Minimum direct gap, bulk modulus, maximum zone-centre phonon frequency without LO shift and volume per atom of elemental crystals

This table covers 8 elemental crystals. It shows minimum direct gap, bulk modulus, maximum zone-centre phonon frequency without LO shift and volume per atom. Each value is an r2SCAN result from the unnamed code.

```
crystal  structure  minimum direct gap (eV)  bulk modulus (GPa)  max. phonon at Γ, no LO shift (cm⁻¹)  volume per atom (Å³)
C         P6_3/mmc                    5.230                 452                               1327.92                 5.655
C          diamond                    5.896                 451                               1323.46                 5.640
Si         diamond                    2.740                  97                                518.30                20.171
Si        P6_3/mmc                    1.363                  97                                513.68                20.166
Si          I4/mmm                    0.582                  89                                540.72                21.281
Si            Cmcm                    0.775                  84                                535.54                21.704
Ge        P6_3/mmc                    0.267                  72                                296.60                22.810
Ge         diamond                    0.363                  71                                295.10                22.827
```

Bulk modulus spans from 71 GPa for Ge (diamond) to 452 GPa for C (P6_3/mmc). So C (P6_3/mmc) has the highest bulk modulus and Ge (diamond) the lowest bulk modulus. In most cases, the bulk modulus is lower when the volume per atom is larger. This is a tendency, not a law. C (P6_3/mmc) goes against this. Its volume per atom is larger than that of C (diamond), 5.655 Å³ against 5.640 Å³. Yet its bulk modulus is higher: 452 GPa against 451 GPa. A mean bulk modulus of 92 GPa holds for the 4 crystals that contain silicon. The remaining crystals average 262 GPa.